**The densities of states near the Fermi level of crystals that contain calcium**

Here the calculated densities of states near the Fermi level are shown for 7 crystals that contain calcium. The values come from LDA (VWN) calculations carried out in FLEUR. The calculations start from structures that were relaxed earlier with r2SCAN. The mean atomic mass in the table is not a result of the calculations. It follows directly from the chemical formula.

| crystal | structure | mean atomic mass (u) | DOS within 0.2 eV of the Fermi level (states/eV per atom) |
|---|---|---|---|
| CaPd2Ge2 | I4/mmm | 79.6 | 0.53 |
| SrCaRu2O6 | P4/mmm | 42.6 | 0.70 |
| CaLiGa | P-6m2 | 38.9 | 0.85 |
| CaCuO2 | P4/mmm | 33.9 | 0.18 |
| CaNiO2 | P4/mmm | 32.7 | 0.69 |
| CaMnO2 | P4/mmm | 31.8 | 0.36 |
| CaCrO2 | P4/mmm | 31.0 | 0.80 |

In this table, the density of states near the Fermi level and the mean atomic mass show no clear relation to each other. The two ends of the density of states near the Fermi level column are CaLiGa, whose value of 0.85 states/eV per atom is the highest, and CaCuO2, whose value of 0.18 states/eV per atom is the lowest.